**Mean nearest-neighbour distance and density of states near the Fermi level of crystals that contain palladium**

Listed below are 11 crystals that contain palladium together with their mean nearest-neighbour distance and density of states near the Fermi level, as obtained from calculations with PBEsol in CP2K. The mean atomic mass in the table is not a calculated result but follows directly from the chemical formula.

| crystal | structure | mean nearest-neighbour distance (Å) | mean atomic mass (u) | DOS within 0.2 eV of the Fermi level (states/eV per atom) |
|---|---|---|---|---|
| ZrPd2Si2 | I4/mmm | 2.48 | 72 | 0.56 |
| Pd2Ge | P6_3/mmc | 2.59 | 95 | 0.53 |
| LuPd2Sb | Heusler | 2.89 | 127 | 0.29 |
| ZrNb2PdSi4 | Pm | 2.50 | 62 | 0.57 |
| AuHgPd2 | Heusler | 2.78 | 153 | 0.30 |
| PdSnTe2S2 | P2/m | 2.61 | 91 | 0.29 |
| Sr2Pd4SbAs2P | P4mm | 2.68 | 90 | 0.43 |
| Zn2PdPt | Cmcm | 2.63 | 108 | 0.19 |
| Pd3IrSi4 | P4mm | 2.45 | 78 | 0.20 |
| NiAg4PdSn2 | Pm | 2.81 | 104 | 0.45 |
| HfAlPd2 | Heusler | 2.76 | 105 | 0.58 |

Crystals with a larger mean nearest-neighbour distance tend to have a higher mean atomic mass as well, although the relation is not strict. Against this tendency, ZrNb2PdSi4 has a larger mean nearest-neighbour distance than Pd3IrSi4 (2.50 Å and 2.45 Å) but a lower mean atomic mass (62 u and 78 u).

The comparison between Sr2Pd4SbAs2P and Pd2Ge yields an additional exception, since Sr2Pd4SbAs2P combines the larger mean nearest-neighbour distance (2.68 Å versus 2.59 Å) with a mean atomic mass that is lower than that of Pd2Ge (90 u versus 95 u). The largest mean nearest-neighbour distance in the table belongs to LuPd2Sb (2.89 Å), whereas the smallest mean nearest-neighbour distance is found for Pd3IrSi4 (2.45 Å).